# Overview of band gaps in crystals that contain arsenic

We ran LDA calculations in PySCF 2.15.1 for 10 crystals that contain arsenic, and the table shows the resulting band gaps. We started from structures that had been relaxed with rev-vdW-DF2. Keep in mind that the mean atomic mass comes from the chemical formula, not from the calculations.

| crystal | structure | band gap (eV) | mean atomic mass (u) |
|---|---|---|---|
| BAs | Fmm2 | 0.00 | 42.87 |
| Ge2SbAsTe5 | P3m1 | 0.20 | 108.88 |
| Sn2AsBr | Pmn2_1 | 0.25 | 98.06 |
| AlIn2B3As6 | P-6 | 0.00 | 61.55 |
| Si2SbAsTe5 | P3m1 | 0.00 | 98.98 |
| BAs | P6_3/mmc | 0.00 | 42.87 |
| LiAsO2 | P4mm | 1.24 | 28.46 |
| Ge2SbAsS5 | P3m1 | 0.47 | 55.80 |
| GePbAs2 | R3m | 0.00 | 107.42 |
| Ge2SbAsSe5 | P3m1 | 0.15 | 81.87 |

Knowing the band gap of a crystal here tells you little about its mean atomic mass. In the series Ge2SbAsS5 0.47 eV, Ge2SbAsSe5 0.15 eV, Ge2SbAsTe5 0.20 eV, only one element changes, moving down its group, but the band gap does not move in one direction throughout.